The mean nearest-neighbour distance and Poisson's ratio given here for 14 crystals that contain niobium are results of MACE-MPA-0 calculations run in MACE 0.3.16.

```
crystal,mean nearest-neighbour distance (Å),Poisson's ratio
KLi2Ta2Nb2AgO12 (R3),2.00,0.3021
NbVN2 (P-3m1),2.13,0.3046
TiNb3Al12 (Im-3m),2.81,0.3309
Zr3NbO8 (I4/mmm),2.20,0.3328
NbCo2Mo (Cmmm),2.66,0.3469
SrNb2PbO6 (Fm-3m),2.22,0.3509
Nb2NiIrSi2 (R-3m),2.49,0.3613
TiNb2Ru3 (P4/mmm),2.70,0.3615
NbCuO3 (R-3c),2.01,0.3622
NaLaNb2O6 (P4/mmm),2.18,0.3641
Ta2NbRu3 (P4/mmm),2.72,0.3732
Ta3NbC4 (P-6m2),2.13,0.3778
NbNiSi (P4_2/mmc),2.47,0.3829
NbO2 (C2/m),1.95,0.3860
```

The Poisson's ratio and the mean nearest-neighbour distance appear unrelated across these crystals. The values of mean nearest-neighbour distance span from 2.81 Å for TiNb3Al12 down to 1.95 Å for NbO2.

Whether all of these crystals can be made is not shown by the calculations. Some exist only on paper.